The following values of formation energy, effective electron mass and lattice parameter a for 8 crystals of space group F-43m are calculated, not measured. The calculations used r2SCAN+D3(BJ)-ATM as implemented in the unnamed code. The mean atomic mass is listed for reference. It was not computed. It is fixed by the formula.

```
crystal     formation energy (eV/atom)  electron mass (mₑ)  mean atomic mass (u)  a (Å)
Zn4SiSnO8                        −1.89                 0.3                  38.3   8.39
BaCaScTaO6                       −3.46                 0.6                  49.9   8.11
Mg4SiSnO8                        −2.76                 0.4                  26.6   8.32
TiSiO4                           −3.08                 3.8                  23.3   7.88
Ag8S3O                           −0.05                 0.4                  81.3  10.44
MgZnAl4O8                        −3.11                 0.4                  23.3   8.07
SnSiO4                           −2.14                 0.5                  35.1   8.10
Ag8SO3                           −0.08                 0.4                  78.6   9.80
```

There is a trend here. As the mean atomic mass goes up, the lattice parameter a tends to go up too. Expect some exceptions. Not every pair follows the trend. For BaCaScTaO6 the mean atomic mass is 49.9 u and the lattice parameter a is 8.11 Å. For Zn4SiSnO8 they are 38.3 u and 8.39 Å. So BaCaScTaO6 has the higher mean atomic mass, but its lattice parameter a is smaller. In this set, Ag8S3O has the largest lattice parameter a: 10.44 Å. TiSiO4 lies at the other end, with 7.88 Å. Look at the 4 crystals that contain silicon. On average their lattice parameter a is 8.17 Å. For all the others it is 9.11 Å.